A comparison of minimum direct gaps among crystals that contain aluminium

The table below lists the minimum direct gaps of 14 crystals that contain aluminium, calculated with G0W0@PBEsol in VASP. Before these calculations, all structures were relaxed with a different method, r2SCAN. Keep in mind that the mean atomic mass is taken from the formula and is not an output of the calculations.

```
crystal           mean atomic mass (u)  minimum direct gap (eV)
AlGa2Sb3 (I-4m2)                    89                    0.985
AlBP2 (Pmn2_1)                      25                    1.317
AlGaIn2P4 (Cm)                      56                    1.934
Al2AsP (Pmn2_1)                     40                    2.015
AlInP2 (Pmn2_1)                     51                    2.203
AlInP2 (P3m1)                       51                    2.271
AlInCu2O4 (P2/m)                    42                    2.352
AlP (wurtzite)                      29                    3.331
Al3InN4 (Cm)                        31                    3.619
Sc2AlInO6 (R3)                      33                    5.559
AlB2N3 (Cmc2_1)                     15                    6.308
ScAlO3 (R-3c)                       24                    6.423
Al2O3 (Cmc2_1)                      20                    7.193
Al2O3 (R-3c)                        20                    8.959
```

- Crystals with a larger minimum direct gap tend to have a lower mean atomic mass, though not without exceptions.
- Compare AlInCu2O4 and AlBP2. The minimum direct gap of AlInCu2O4 (2.352 eV) is larger than that of AlBP2 (1.317 eV), but the mean atomic mass of AlInCu2O4 (42 u) is higher than that of AlBP2 (25 u).
- Al2O3 (R-3c) has the largest minimum direct gap in the set, at 8.959 eV, while the smallest minimum direct gap belongs to AlGa2Sb3, at 0.985 eV.